### Mean nearest-neighbour distance and effective electron mass computed for crystals of three elements

We calculated the mean nearest-neighbour distance and effective electron mass of 8 crystals of three elements with r2SCAN+rVV10, using VASP 6.6.1. The results are listed below.

```
crystal            mean nearest-neighbour distance (Å)  electron mass (mₑ)
Ge2Bi2Se5 (P-3m1)                               2.8271                 0.2
GeSn3O4 (Cm)                                    2.0498                 0.4
Cs2PtC2 (P-3m1)                                 2.2188                 0.3
CaH2O2 (P-3m1)                                  1.2460                 0.5
Al2SbAs (R3m)                                   2.5134                 0.1
ScHO2 (Cmc2_1)                                  1.5366                 1.7
Zn4CdSe5 (R3m)                                  2.4571                 0.1
CdSnO2 (P4mm)                                   2.1790                 0.3
```

Compared pair by pair, the crystal whose mean nearest-neighbour distance is larger usually has the smaller effective electron mass. Ge2Bi2Se5 and Zn4CdSe5 run counter to this tendency. The mean nearest-neighbour distance of Ge2Bi2Se5 (2.8271 Å) exceeds that of Zn4CdSe5 (2.4571 Å), whereas the effective electron mass of Ge2Bi2Se5 (0.2 mₑ) is larger than that of Zn4CdSe5 (0.1 mₑ). Ge2Bi2Se5 has the largest mean nearest-neighbour distance in the table, 2.8271 Å, and CaH2O2 has the smallest mean nearest-neighbour distance, 1.2460 Å.